Results for films with (100) faces that contain palladium: density of states near the Fermi level, net spin moment per atom and surface energy

Each row of the table is one of 9 films with (100) faces that contain palladium. The columns hold density of states near the Fermi level, net spin moment per atom and surface energy, and these were computed in GPAW with PBEsol.

```
crystal	crystal structure	film	DOS within 0.2 eV of the Fermi level (states/eV per atom)	net moment per atom (μB)	surface energy (J/m²)
NiPd(100)	C2/m	8.5 Å	1.61	0.55	1.860
Co6Pd(100)	C2/m	3.9 Å	1.32	1.64	3.014
FeNi2Pd2Pt(100)	C2	8.7 Å	1.13	0.90	1.829
VPd3(100)	I4/mmm	5.7 Å	1.11	0.40	2.248
Co3Pd(100)	Imm2	7.7 Å	1.10	1.46	2.501
Co2Pd(100)	Immm	6.5 Å	1.04	1.38	2.345
CoPd(100)	Pmmn	5.3 Å	1.02	1.14	2.151
Fe2PdPt(100)	I4/mmm	7.6 Å	0.99	1.71	2.346
SrFePdGe2(100)	I-4m2	4.2 Å	0.81	0.42	1.204
```

The highest surface energy in this set belongs to Co6Pd(100), and the lowest surface energy belongs to SrFePdGe2(100). Their values are 3.014 J/m² and 1.204 J/m². For most crystals here, the net spin moment per atom and the surface energy change in the same direction. A larger net spin moment per atom usually comes with a higher surface energy. The tendency does not hold everywhere. Take FeNi2Pd2Pt(100) and VPd3(100). The net spin moment per atom of FeNi2Pd2Pt(100) is 0.90 μB and that of VPd3(100) is 0.40 μB, so FeNi2Pd2Pt(100) has the larger net spin moment per atom. Even so, the surface energy of FeNi2Pd2Pt(100) is lower than that of VPd3(100), 1.829 J/m² compared with 2.248 J/m². For the surface energy, a mean of 2.503 J/m² holds for the 4 crystals that contain cobalt, and a mean of 1.897 J/m² for the others.